## Computed band gaps for crystals of 5 elements

We calculated the band gaps of 14 crystals of 5 elements. The method was r2SCAN, and the runs were done in VASP 6.6.1. The atoms were not relaxed in these runs. That step had been done before, with PBEsol. The mean atomic mass needs no calculation of this kind. You can read it off the formula.

| crystal | structure | mean atomic mass (u) | band gap (eV) |
|---|---|---|---|
| Al2GaIn3Sb3As3 | Pm | 88 | 0.4 |
| Cs2GeSnBr3Cl3 | Pmmm | 80 | 0.2 |
| Zr2Hf2TaNbN6 | C2 | 75 | 0.0 |
| Hf4TiCrC2N4 | Amm2 | 74 | 0.0 |
| Zn2CdHgP2Cl2 | Pmm2 | 72 | 1.7 |
| CoNi2PdSi2Ge2 | Pm | 61 | 0.0 |
| SrTiSnPbO6 | Pmmm | 56 | 3.1 |
| SrZrTiPbO6 | Pmm2 | 53 | 2.8 |
| CsRbAl2BrCl5 | Imm2 | 53 | 1.9 |
| CaZrTiPbO6 | P4mm | 48 | 2.4 |
| Ba2Sc4ZrHfO12 | Pm | 46 | 3.9 |
| ZrHfSiGeO8 | Imm2 | 42 | 2.1 |
| KCaNbSnO6 | F-43m | 39 | 3.9 |
| CaLiSiHO4 | P2_1 | 18 | 5.6 |

Take the 7 crystals that contain oxygen as one group. Their band gap averages 3.4 eV. Everything else averages 0.6 eV. The band gap and the mean atomic mass tend to go opposite ways. A larger band gap usually comes with a lower mean atomic mass. There can be exceptions. Compare Al2GaIn3Sb3As3 with Hf4TiCrC2N4. The band gap is 0.4 eV for Al2GaIn3Sb3As3 and 0.0 eV for Hf4TiCrC2N4. The mean atomic mass is 88 u for Al2GaIn3Sb3As3 and 74 u for Hf4TiCrC2N4. So here the trend breaks, since the mean atomic mass of Al2GaIn3Sb3As3 is higher.